## Density and volume per atom for crystals that contain copper: calculated values

The table below gives the density and volume per atom of 13 crystals that contain copper, as calculated with PBEsol in CP2K.

```
crystal     structure  density (g/cm³)  volume per atom (Å³)
ZnCu2O4        I4_1/a             5.86                10.391
NiCuPd4Sn2       Pmmm            10.66                15.292
NbCuBr2F         P2/m             5.54                20.092
InCuW2O8         C2/c             8.09                11.528
CuPt             R-3m            15.89                13.516
CaCuSO           Pmmm             3.87                16.286
Al5Ni3CuRu       P4mm             6.36                12.414
AlCuPt           Imm2            11.73                13.478
Al3Cu          P4/mmm             4.02                14.926
Zr5CuPb3     P6_3/mcm             9.71                21.677
Al4NiCu2Rh       Pmm2             6.40                12.867
InCuTe2         I-42d             5.93                30.376
InCuTe2           R3m             5.92                30.413
```

Of all crystals listed, CuPt has the highest density, at 15.89 g/cm³, and CaCuSO the lowest, at 3.87 g/cm³. No clear relation between the volume per atom and the density can be seen in this table. The mean atomic mass, taken in u, divided by the volume per atom, taken in Å³, gives the density once it is multiplied by 1.6605, which yields g/cm³.